Films with (110) faces that contain germanium, mean nearest-neighbour distance, surface energy and band gap

Calculated with r2SCAN+rVV10 in the unnamed plane-wave code, the mean nearest-neighbour distance, surface energy and band gap of 6 films with (110) faces that contain germanium are listed here.

```
crystal          crystal structure    film  mean nearest-neighbour distance (Å)  surface energy (J/m²)  band gap (eV)
NaGe2N3(110)                Cmc2_1  15.1 Å                               1.8963                  1.418           2.61
TiNiGe(110)           half-Heusler   5.9 Å                               2.3672                  2.638           0.00
SiGeO4(110)                 I4_1md   8.6 Å                               1.7587                  1.470           3.85
HfNiGe(110)           half-Heusler  10.2 Å                               2.4508                  2.634           0.00
HfTiSi2Ge2(110)               F222   8.6 Å                               2.5327                  2.182           0.00
SrGeF6(110)                  Fm-3m   8.9 Å                               1.8650                  0.647           5.52
```

A larger band gap tends to go with a lower surface energy, with some exceptions. SiGeO4(110) and NaGe2N3(110) go against this tendency. The band gap of SiGeO4(110) is 3.85 eV and that of NaGe2N3(110) is 2.61 eV, but the surface energy of SiGeO4(110), 1.470 J/m², is higher than that of NaGe2N3(110), 1.418 J/m². Of all entries, TiNiGe(110) has the highest surface energy (2.638 J/m²) and SrGeF6(110) the lowest (0.647 J/m²).